Using MACE 0.3.16 with MACE-MPA-0, the elastic constant C33, shear modulus and elastic constant C44 were calculated for each of 13 crystals that contain copper, and the table records the results.

```
crystal,structure,C33 (GPa),shear modulus (GPa),C44 (GPa)
MgCu2SiO4,P-3m1,303,52,38
BaCu2B2O6,I4/mcm,40,22,5
TlCuO2,P-4m2,75,18,25
TiCoCu2,P4mm,236,39,68
GaCuO2,P6_3/mmc,395,51,27
CoCu,P4/nmm,183,66,96
Al4Ni3Cu3Ag2,P3m1,136,28,34
CoNiCu2,P4mm,223,72,99
Ti2CoCu,P4/mmm,140,21,29
La2InCu,P4/mmm,53,19,26
Ti2AlCuO6,R3,281,75,62
YCuO2,R-3m,257,38,21
Co5Cu,P-3m1,365,91,76
```

The table showed a tendency for the shear modulus to be higher in crystals whose elastic constant C33 was higher. One exception was GaCuO2. Its elastic constant C33 of 395 GPa was higher than the 223 GPa of CoNiCu2, but its shear modulus of 51 GPa was lower than the 72 GPa of CoNiCu2. Another departure appeared when YCuO2 was compared with CoCu. Although YCuO2 had a higher elastic constant C33 (257 GPa versus 183 GPa), the shear modulus we obtained for it, 38 GPa, was lower than that of CoCu, which was 66 GPa. At one end of the range stood GaCuO2, with an elastic constant C33 of 395 GPa, the highest elastic constant C33 in the table. At the other end stood BaCu2B2O6, with 40 GPa.